Densities of states near the Fermi level of crystals that contain germanium

Below are 7 crystals that contain germanium. The columns give their densities of states near the Fermi level. These values come from PBEsol calculations in SIESTA. The mean atomic mass is a property of the formula. The calculations do not produce it.

```
crystal            mean atomic mass (u)  DOS within 0.2 eV of the Fermi level (states/eV per atom)
GePb8C (Imm2)                     174.2                                                       0.36
GePb4C3 (Cm)                      117.2                                                       0.34
Si2Ge3Sn3 (P3m1)                   78.8                                                       0.06
SiGeSn (Imm2)                      73.1                                                       0.07
Nb2GeC (P6_3/mmc)                  67.6                                                       0.39
TiNiGe2 (Pmn2_1)                   63.0                                                       0.42
TiGe (R-3m)                        60.2                                                       0.88
```

The density of states near the Fermi level ranges from 0.06 states/eV per atom to 0.88 states/eV per atom. The low end is Si2Ge3Sn3. The high end is TiGe. The mean atomic mass mostly falls as the density of states near the Fermi level grows. A few crystals may break this pattern. Compare GePb8C with Si2Ge3Sn3. The density of states near the Fermi level is higher for GePb8C, at 0.36 states/eV per atom against 0.06 states/eV per atom. The mean atomic mass of GePb8C, 174.2 u, is nevertheless higher than that of Si2Ge3Sn3, 78.8 u.